I run r2SCAN calculations in VASP for 9 crystals that contain strontium, and the table shows the resulting minimum direct gaps. The structures come from an earlier relaxation with PBEsol, not with the method used here. The mean atomic mass is taken from the formula, not from the calculations.

```
crystal    structure  minimum direct gap (eV)  mean atomic mass (u)
SrClF         P4/nmm                    6.481                 47.36
SrCaZr2O6     P4/mmm                    4.227                 40.61
SrHfAl2O6      I-42m                    3.716                 41.61
SrHf2PbO6      Fm-3m                    3.685                 74.78
Sr2MgTeO6       C2/m                    3.374                 42.31
Sr2SO         P4/mmm                    2.566                 55.82
Sr2TaBiO6       Pmm2                    2.467                 66.12
Sr2ZrPbO6     P4/mmm                    1.765                 56.97
SrLa3As3S      P-6m2                    1.288                 95.15
```

- The minimum direct gap ranges from 1.288 eV for SrLa3As3S up to 6.481 eV for SrClF.
- On the whole, the minimum direct gap falls as the mean atomic mass rises: where the mean atomic mass is higher, the minimum direct gap tends to be smaller.
- SrClF and SrHfAl2O6 go against this: SrClF has the higher mean atomic mass (47.36 u against 41.61 u), yet its minimum direct gap is larger, 6.481 eV against 3.716 eV.
- I find the same kind of exception when I compare SrHf2PbO6 with Sr2SO. With 74.78 u against 55.82 u, SrHf2PbO6 has the higher mean atomic mass, and still its minimum direct gap is larger: 3.685 eV, where Sr2SO gives 2.566 eV.